Effective electron mass, formation energy and mean nearest-neighbour distance of crystals that contain silicon

Values of effective electron mass, formation energy and mean nearest-neighbour distance for 7 crystals that contain silicon are given below. They were calculated with the unnamed plane-wave code at the r2SCAN level. These calculations do not tell us whether each crystal can be made. Some of them exist only on paper.

| crystal | structure | electron mass (mₑ) | formation energy (eV/atom) | mean nearest-neighbour distance (Å) |
|---|---|---|---|---|
| GaCuSiO4 | Cc | 1.06 | -1.952 | 1.69 |
| TiSiO4 | Cmmm | 0.92 | -3.035 | 1.82 |
| ZnSiO3 | R3c | 0.34 | -2.265 | 1.82 |
| HfSiN2O | Cc | 0.53 | -2.024 | 1.72 |
| Si3GeSn2 | Cm | 0.22 | 0.093 | 2.45 |
| Ca2SiGeN4 | I-4 | 0.36 | -1.113 | 1.93 |
| SiPb2O4 | I4/mmm | 0.34 | -1.803 | 2.02 |

The largest mean nearest-neighbour distance is found for Si3GeSn2, with 2.45 Å. The smallest is found for GaCuSiO4, with 1.69 Å. A larger effective electron mass tends to go with a smaller mean nearest-neighbour distance. This is a tendency, not a strict rule. Compare Ca2SiGeN4 with ZnSiO3. The effective electron mass is 0.36 mₑ for Ca2SiGeN4 and 0.34 mₑ for ZnSiO3. The mean nearest-neighbour distance is 1.93 Å for Ca2SiGeN4 and 1.82 Å for ZnSiO3, so Ca2SiGeN4 has the larger mean nearest-neighbour distance despite its larger effective electron mass.